The table lists 6 crystals of space group R3c. For each one it gives the lattice parameter a and density. All values were calculated with AM05 in VASP.

| crystal | a (Å) | density (g/cm³) |
|---|---|---|
| ScAlO3 | 5.0708 | 4.076 |
| AlGaO3 | 4.8887 | 5.273 |
| AlInO3 | 5.1504 | 6.160 |
| ScBiO3 | 5.7280 | 7.353 |
| LiTaO3 | 5.1615 | 7.384 |
| AlBiO3 | 5.3659 | 8.541 |

At the top for density stands AlBiO3, with 8.541 g/cm³. At the bottom stands ScAlO3, with 4.076 g/cm³. Crystals with a larger lattice parameter a mostly have a higher density as well. The rule is not strict, though. Not every crystal fits. ScAlO3 has a larger lattice parameter a than AlGaO3, 5.0708 Å against 4.8887 Å. Yet its density is lower, 4.076 g/cm³ against 5.273 g/cm³.